**Debye temperature and density of crystals of space group P4/mmm**

This entry covers 17 crystals of space group P4/mmm. Their Debye temperature and density come from LDA calculations run in VASP.

| crystal | elastic Debye temperature (K) | density (g/cm³) |
|---|---|---|
| K4SeS | 217.96 | 2.25 |
| NaInO | 368.79 | 5.42 |
| K2TaNbSe6 | 275.23 | 5.44 |
| CrAl2Fe | 605.29 | 5.55 |
| BaNbSO2 | 457.94 | 5.99 |
| BaCaSn2O6 | 528.84 | 6.42 |
| ScInN2 | 636.48 | 6.69 |
| HfTiH4 | 353.33 | 8.41 |
| NbAlPb2O6 | 515.96 | 8.83 |
| Mn2FeNi | 670.62 | 9.42 |
| AlCuRh2 | 440.62 | 9.81 |
| ZrHfN2 | 587.46 | 10.87 |
| TiTaCo6 | 532.17 | 11.04 |
| TlAg | 72.21 | 12.49 |
| Hf2CN | 575.29 | 13.76 |
| AlCuIr2 | 383.27 | 15.36 |
| NiIr3 | 441.27 | 20.22 |

Of all the crystals listed, Mn2FeNi comes out with the highest Debye temperature (670.62 K), while TlAg has the lowest (72.21 K). Knowing the density of a crystal in this table tells you little about its Debye temperature. On average, the Debye temperature comes to 599.74 K for the 3 crystals that contain nitrogen and to 418.82 K for the remaining ones.